The 6 crystals of space group Cm in the table are listed with their maximum atomic spin moment and band gap. These were obtained from calculations with LAK in VASP. The geometries come from an earlier relaxation with PBEsol. The column of mean atomic mass is derived from the formula and is not a result of the calculations.

<table>
<tr><th>crystal</th><th>mean atomic mass (u)</th><th>max. spin moment of an atom (μB)</th><th>band gap (eV)</th></tr>
<tr><td>GdAl2GaO6</td><td>37.69</td><td>6.70</td><td>4.0</td></tr>
<tr><td>MnZnS2</td><td>46.11</td><td>4.27</td><td>2.5</td></tr>
<tr><td>Sc2FeBiO6</td><td>45.07</td><td>4.03</td><td>2.1</td></tr>
<tr><td>FeCoB</td><td>41.86</td><td>2.62</td><td>0.0</td></tr>
<tr><td>ZrTi3CrN5</td><td>35.69</td><td>2.61</td><td>0.0</td></tr>
<tr><td>LiMnTeSe</td><td>67.11</td><td>4.18</td><td>0.0</td></tr>
</table>

A larger maximum atomic spin moment generally goes with a larger band gap. Compare LiMnTeSe with Sc2FeBiO6: the maximum atomic spin moment is 4.18 μB and 4.03 μB, so LiMnTeSe has the larger maximum atomic spin moment. The band gap of LiMnTeSe (0.0 eV) is nevertheless smaller than that of Sc2FeBiO6 (2.1 eV).